# Gap between filled and empty levels and maximum shift of a host atom for a set of point defects in crystals that contain hafnium

For 6 point defects in crystals that contain hafnium, we calculated the gap between filled and empty levels and maximum shift of a host atom with PBEsol, using SIESTA, and collect the results in the following table.

```
crystal    crystal structure                                                                    defect  gap between filled and empty levels (eV)  max. shift of a host atom (Å)
Ba2ZrHfO6             P4/mmm                                       Hf-on-Zr antisite, cell of 40 atoms                                      3.24                            0.0
ZrHfSi2O8              I-4m2                                 O vacancy (site 1 of 2), cell of 35 atoms                                      2.91                            0.2
ZrHfO4                 P-4m2  Zr interstitial, −1% biaxial strain in the (001) plane, cell of 25 atoms                                      1.12                            0.2
HfO2                  P2_1/c                                          H interstitial, cell of 25 atoms                                      0.00                            0.2
Hf2SiSnO8              I-4m2                                Hf vacancy (4-fold site), cell of 23 atoms                                      0.00                            0.3
Hf2SnS6                    –                         S vacancy (next to 3 Hf), sheet, cell of 26 atoms                                      0.00                            0.5
```

For the 3 crystals that contain zirconium, the mean gap between filled and empty levels comes to 2.42 eV. The other crystals give a mean of 0.00 eV. Looking down the table, one sees that the maximum shift of a host atom mostly runs opposite to the gap between filled and empty levels: crystals with a larger gap between filled and empty levels usually have a smaller maximum shift of a host atom.